**Films that contain indium compared by mean nearest-neighbour distance and surface energy**

The table lists mean nearest-neighbour distance and surface energy for 6 films that contain indium, all calculated at the PBE+D3 level with CP2K 2026.2.

```
crystal          crystal structure    film  mean nearest-neighbour distance (Å)  surface energy (J/m²)
InSb(11-20)               wurtzite   4.7 Å                                2.822                   0.41
GaIn2Sb3(010)                 Imm2   6.8 Å                                2.780                   0.56
In3Sb2As(010)                 Imm2   6.9 Å                                2.757                   0.54
GaIn2Sb2As(010)               Imm2  13.5 Å                                2.662                   0.53
InP(10-10)                wurtzite  14.4 Å                                2.542                   0.67
GaInSbP(11-20)                 R3m   8.5 Å                                2.491                   0.63
```

The mean nearest-neighbour distance mostly runs against the surface energy here, with some exceptions. Not every pair fits. GaIn2Sb3(010) has 0.56 J/m² for the surface energy and GaIn2Sb2As(010) has 0.53 J/m², but the mean nearest-neighbour distance of GaIn2Sb3(010) (2.780 Å) is larger than that of GaIn2Sb2As(010) (2.662 Å). The mean nearest-neighbour distance ranges from 2.491 Å for GaInSbP(11-20) to 2.822 Å for InSb(11-20).